Calculated maximum shift of a host atom and maximum gap near the Fermi level of point defects in crystals that contain oxygen

Calculations with LDA in VASP give the maximum shift of a host atom and maximum gap near the Fermi level of 10 point defects in crystals that contain oxygen, collected in the table.

| crystal | crystal structure | defect | max. shift of a host atom (Å) | max. gap near the Fermi level (eV) |
|---|---|---|---|---|
| ScAlO3 | R-3 | Sc vacancy, cell of 39 atoms | 0.2 | 4.39 |
| ZrHfO4 | P2_1/c | Zr-on-Hf antisite, cell of 36 atoms | 0.0 | 3.67 |
| LaYTa2O8 | C2 | Y-on-Ta antisite (site 2 of 2), cell of 24 atoms | 0.4 | 3.65 |
| YScTa2O8 | P2 | O vacancy (next to 1 Sc, 1 Ta and 1 Y), cell of 23 atoms | 0.3 | 2.96 |
| Li3ClO | Pm-3m | Cl vacancy, cell of 39 atoms | 0.0 | 2.53 |
| CsAlO2 | Fd-3m | H interstitial, cell of 33 atoms | 0.4 | 2.40 |
| Na3ClO | Pm-3m | Na vacancy, cell of 34 atoms | 0.4 | 2.31 |
| Ga2O3 | R-3c | O vacancy, cell of 39 atoms | 0.3 | 2.30 |
| HfO2 | P4_2/nmc | Hf interstitial, +2.25% biaxial strain in the (001) plane, cell of 25 atoms | 0.2 | 2.10 |
| MgZnO2 | P3m1 | O vacancy (next to 1 Mg and 3 Zn), +1.5% biaxial strain in the (0001) plane, cell of 35 atoms | 0.2 | 2.03 |

The maximum gap near the Fermi level varies without a discernible dependence on the maximum shift of a host atom. With 4.39 eV, the Sc vacancy in ScAlO3 shows the largest maximum gap near the Fermi level. The O vacancy in MgZnO2 shows the smallest, with 2.03 eV.